### Point defects in crystals that contain gallium: calculated change in volume per atom and distance to the site's neighbours

The table below gives the change in volume per atom and distance to the site's neighbours for 10 point defects in crystals that contain gallium, all of them calculated with PET-OMat-S in UPET 0.3.1.

| crystal | crystal structure | defect | change in volume (%) | mean distance to neighbours (Å) |
|---|---|---|---|---|
| Hf3GaC | Cmcm | 16.7% Mn | -4.831 | 2.0754 |
| GaAlP2 | P3m1 | N-doped, cell of 36 atoms | -2.973 | 2.0671 |
| GaN | rock salt | 12.5% Co | -1.872 | 2.0876 |
| AlGa2As3 | P3m1 | Be-doped, cell of 36 atoms | -1.666 | 2.3065 |
| Ga2Cu2SeS3 | C2 | 12.5% Pd | 0.822 | 2.4262 |
| GaAlN2 | Pm | 6.25% C | 0.872 | 1.9482 |
| GaInP2 | R3m | Pb-doped, cell of 28 atoms | 1.042 | 2.6275 |
| Ga8AsP7 | F-43m | 14.3% Si | 1.305 | 2.3874 |
| GaCo | CsCl type | Cd-doped, cell of 32 atoms | 1.613 | 2.6017 |
| Ga8As7P | Pm | 12.5% Sn | 4.351 | 2.6404 |

At 4.351 %, the change in volume per atom of Ga8As7P with 12.5% Sn is the largest in the table. The smallest change in volume per atom, -4.831 %, belongs to Hf3GaC with 16.7% Mn. On the whole, the distance to the site's neighbours rises with the change in volume per atom: where the change in volume per atom is larger, the distance to the site's neighbours is mostly larger too. The trend breaks down for GaAlN2 with 6.25% C relative to GaN with 12.5% Co. Its change in volume per atom is larger, at 0.872 % against -1.872 %, but its distance to the site's neighbours is smaller, at 1.9482 Å against 2.0876 Å.